We look at 9 tin-doped crystals. The table gives their density of states near the Fermi level and substitution energy. The values were calculated in VASP with PBE.

```
crystal     crystal structure                      defect  DOS within 0.4 eV of the Fermi level (states/eV per atom)  substitution energy (eV)
AlFe                CsCl type  Sn-doped, cell of 32 atoms                                                      1.074                       1.4
Ti6Al16Ir7              Fm-3m  Sn-doped, cell of 29 atoms                                                      0.433                       1.4
NbAl6Mo                P4/mmm  Sn-doped, cell of 32 atoms                                                      0.382                       1.5
CaAlSi                  P-6m2  Sn-doped, cell of 24 atoms                                                      0.359                       0.3
NiSi2                fluorite  Sn-doped, cell of 24 atoms                                                      0.305                       1.3
AlCu3              Cu3Au type  Sn-doped, cell of 32 atoms                                                      0.279                       1.2
HfNbAl6                  C2/m  Sn-doped, cell of 24 atoms                                                      0.241                       0.5
WSiGe                    Cmcm  Sn-doped, cell of 36 atoms                                                      0.216                       1.7
W3MoSi8                  C2/m  Sn-doped, cell of 36 atoms                                                      0.146                       2.2
```

The density of states near the Fermi level and the substitution energy show no clear relation in this table. The mean substitution energy is 1.1 eV for the 6 crystals that contain aluminium. For the others it is 1.7 eV.

Each defect is neutral. Its energy assumes that atoms are exchanged with the pure elements.